**Point defects in crystals that contain tungsten: maximum gap near the Fermi level and defect formation energy**

For each of 13 point defects in crystals that contain tungsten, the table shows the maximum gap near the Fermi level and defect formation energy. These figures were computed with PBE+D3(BJ), using VASP 6.6.1.

```
crystal    crystal structure                                            defect  max. gap near the Fermi level (eV)  defect formation energy (eV)
W2Se3S                  P3m1  S-on-W antisite (next to 6 Se), cell of 24 atoms                                0.23                         4.549
WMoSe4                 P-6m2                      Mo vacancy, cell of 23 atoms                                0.25                         5.281
W2Mo2Se7S               P3m1                  S interstitial, cell of 37 atoms                                0.32                         1.531
W3MoS8                 P-6m2                  H interstitial, cell of 49 atoms                                0.41                         1.657
W4Se7S                  P3m1                  S interstitial, cell of 37 atoms                                0.45                         1.598
WMoS4                     Pm         S vacancy (site 2 of 4), cell of 35 atoms                                0.49                         3.252
W3MoSeS7                P3m1                      Se vacancy, cell of 47 atoms                                0.50                         2.671
W2MoSe2S4                 Cm         S vacancy (site 1 of 4), cell of 26 atoms                                0.55                         3.301
WSeS                    P3m1  Se-on-S antisite (site 3 of 4), cell of 36 atoms                                0.66                         0.527
W3MoSe7S                P3m1  S-on-Se antisite (site 7 of 7), cell of 36 atoms                                0.77                        -0.499
W2Mo2SeS7                 Pm  W-on-Mo antisite (next to 6 S), cell of 24 atoms                                0.82                         0.191
W3MoSe2S6                 Cm  S-on-Se antisite (next to 3 W), cell of 36 atoms                                0.83                        -0.596
W2SeS3                Pmn2_1                S-on-Se antisite, cell of 24 atoms                                0.91                        -0.607
```

The defect formation energy is highest for the Mo vacancy in WMoSe4, at 5.281 eV, and lowest for the S-on-Se antisite in W2SeS3, at -0.607 eV. There is a broad trend in the table. A higher defect formation energy tends to go with a smaller maximum gap near the Fermi level, though not in every case. Not every crystal fits. The S vacancy in W2MoSe2S4 has the higher defect formation energy (3.301 eV, against 1.531 eV for the S interstitial in W2Mo2Se7S) but the larger maximum gap near the Fermi level (0.55 eV, against 0.32 eV). The defects carry no charge. Atoms removed or added are exchanged with the pure elements.